## Calculated values of gap between filled and empty levels and maximum shift of a host atom for point defects in crystals that contain titanium

In the table that follows, 6 point defects in crystals that contain titanium are listed together with their gap between filled and empty levels and maximum shift of a host atom. These values were not measured but calculated, with PBEsol in GPAW.

| crystal | crystal structure | defect | gap between filled and empty levels (eV) | max. shift of a host atom (Å) |
|---|---|---|---|---|
| TiZn | CsCl type | Zn-on-Ti antisite, cell of 32 atoms | 0.0 | 0.0 |
| Hf4Ti2SiGeO16 | P-4m2 | Ti-on-Hf antisite (site 1 of 3), cell of 24 atoms | 2.4 | 0.1 |
| Ti4PdPt3Ge4 | P-43m | Pd-on-Ge antisite, cell of 24 atoms | 0.0 | 0.1 |
| ZrHfTi2O8 | Pm | Hf-on-Ti antisite (site 2 of 2), cell of 24 atoms | 3.0 | 0.1 |
| TiSiC2 | P3m1 | Ti-on-Si antisite, cell of 36 atoms | 1.0 | 0.2 |
| TiS2 | Fd-3m | Ti vacancy, cell of 23 atoms | 0.0 | 0.4 |

The values of the maximum shift of a host atom were scattered without a clear pattern when set against the gap between filled and empty levels.